# Computed change in volume per atom, distance to the site's neighbours and substitution energy, gallium-doped crystals

UPET was used with PET-OMAD-S to calculate the change in volume per atom, distance to the site's neighbours and substitution energy of the 13 gallium-doped crystals tabulated below.

```
crystal      crystal structure                                                               defect  change in volume (%)  mean distance to neighbours (Å)  substitution energy (eV)
Zn2CdO3                   P3m1                                           Ga-doped, cell of 24 atoms                 −2.17                           1.8774                     −2.03
Pt2Si3                P6_3/mmc                                           Ga-doped, cell of 40 atoms                  0.24                           2.6637                     −0.29
SiGe2Sn                    R3m                                           Ga-doped, cell of 32 atoms                 −1.64                           2.4630                     −0.23
In3Ni5AgAu7               Amm2                                           Ga-doped, cell of 32 atoms                 −1.10                           2.8040                     −0.06
In2Pt             antifluorite                                           Ga-doped, cell of 24 atoms                 −1.16                           2.6618                      0.04
ZrSi2                     Cmcm  Ga-doped, +1.2% biaxial strain in the (001) plane, cell of 30 atoms                  0.25                           2.7525                      0.16
Ti2SiGe                   C2/m                                           Ga-doped, cell of 28 atoms                  0.17                           2.7935                      0.17
AlPtMo6                   Pm-3                                           Ga-doped, cell of 32 atoms                 −0.35                           2.7550                      0.24
Si3Ge2C                   P3m1                                           Ga-doped, cell of 24 atoms                  0.00                           1.9964                      0.48
NbAl3Pt2                Pmc2_1                                           Ga-doped, cell of 24 atoms                 −0.11                           2.7817                      0.69
HfSiC2                     R3m                                           Ga-doped, cell of 28 atoms                  1.11                           2.1258                      1.32
ScAlN2                    R-3m                                           Ga-doped, cell of 28 atoms                  0.81                           2.1308                      2.28
AlCuSn2O6                   R3                                           Ga-doped, cell of 40 atoms                  0.93                           2.0131                      2.76
```

The highest substitution energy in the table belongs to Ga-doped AlCuSn2O6 (2.76 eV), and the lowest to Ga-doped Zn2CdO3 (−2.03 eV). On the whole, substitution energy and change in volume per atom rise together: where the substitution energy is higher, the change in volume per atom tends to be larger as well. One counter-example is Ga-doped AlPtMo6, whose substitution energy of 0.24 eV is higher than the −0.29 eV of Ga-doped Pt2Si3. Even so, its change in volume per atom is smaller, at −0.35 % compared with 0.24 %. The 4 crystals that contain aluminium have a mean substitution energy of 1.49 eV. For the remaining entries the mean is −0.05 eV.